## Crystals that contain yttrium and their band gaps

Below you'll find band gaps for 14 crystals that contain yttrium. These are calculated values. I used Quantum ESPRESSO with PBEsol. All crystal structures come from an earlier relaxation with PBE. The mean atomic mass is not a result of the runs. It comes from the formula.

| crystal | band gap (eV) | mean atomic mass (u) |
|---|---|---|
| YSc4B2N7 (Cm) | 0.8 | 28 |
| YSc8InN10 (P-1) | 0.4 | 35 |
| Y2TiO5 (Cmcm) | 3.2 | 38 |
| YCoO3 (cubic perovskite) | 0.0 | 39 |
| LaYTi2O6 (P4/mmm) | 0.0 | 42 |
| LaYCr2O6 (R3) | 1.3 | 43 |
| Y2O3 (R-3c) | 4.4 | 45 |
| Y2AlGa2InN6 (P1) | 2.0 | 45 |
| YCuO2 (P6_3/mmc) | 2.6 | 46 |
| La2YScO6 (Pm) | 3.4 | 51 |
| YZrS2 (R-3m) | 0.0 | 61 |
| Y2AlCo2As (P4mm) | 0.0 | 66 |
| YPbPO (P4/mmm) | 0.0 | 86 |
| Y2Te2O (P-6m2) | 0.5 | 90 |

I see no clear link between mean atomic mass and band gap in this table.